# Mean nearest-neighbour distance and maximum zone-centre phonon frequency without LO shift for crystals that contain oxygen

Each of the 16 crystals that contain oxygen below appears with its mean nearest-neighbour distance and maximum zone-centre phonon frequency without LO shift, computed with PET-OMat-S in UPET.

| crystal | mean nearest-neighbour distance (Å) | max. phonon at Γ, no LO shift (cm⁻¹) |
|---|---|---|
| CrW2TeO12 (Imm2) | 1.8515 | 1001.79 |
| TiO2 (P3_221) | 1.8232 | 965.39 |
| KGdO2 (R-3m) | 2.4783 | 445.14 |
| LaYSc2O6 (P4/mmm) | 2.1895 | 802.70 |
| HfTi2WO8 (Cmmm) | 2.0019 | 732.87 |
| HfVO4 (P2_12_12) | 1.9558 | 750.91 |
| TiVO4 (Pc) | 1.9002 | 756.11 |
| La3YAl4O12 (Im-3m) | 2.0488 | 738.42 |
| CO2 (P6_222) | 1.3991 | 1209.35 |
| MnPbO3 (P6_3/mmc) | 2.0993 | 647.08 |
| TiAlSb2O6 (Pmm2) | 1.9257 | 708.38 |
| LaTaVO6 (P312) | 2.0269 | 717.39 |
| TiTa2MoO8 (Imm2) | 2.0059 | 756.94 |
| InGaZnO4 (R3m) | 2.0116 | 601.13 |
| Li2HfWO6 (R3) | 1.9724 | 864.41 |
| V2GaAgO6 (P4/mmm) | 2.0611 | 621.20 |

Among these crystals, the highest maximum zone-centre phonon frequency without LO shift belongs to CO2, at 1209.35 cm⁻¹, and the lowest to KGdO2, at 445.14 cm⁻¹. On the whole, the mean nearest-neighbour distance runs against the maximum zone-centre phonon frequency without LO shift, with a higher maximum zone-centre phonon frequency without LO shift usually accompanied by a smaller mean nearest-neighbour distance. One case against the tendency: LaYSc2O6, with a higher maximum zone-centre phonon frequency without LO shift than TiAlSb2O6 (802.70 cm⁻¹ against 708.38 cm⁻¹), has a mean nearest-neighbour distance of 2.1895 Å, which is larger than the 1.9257 Å of TiAlSb2O6.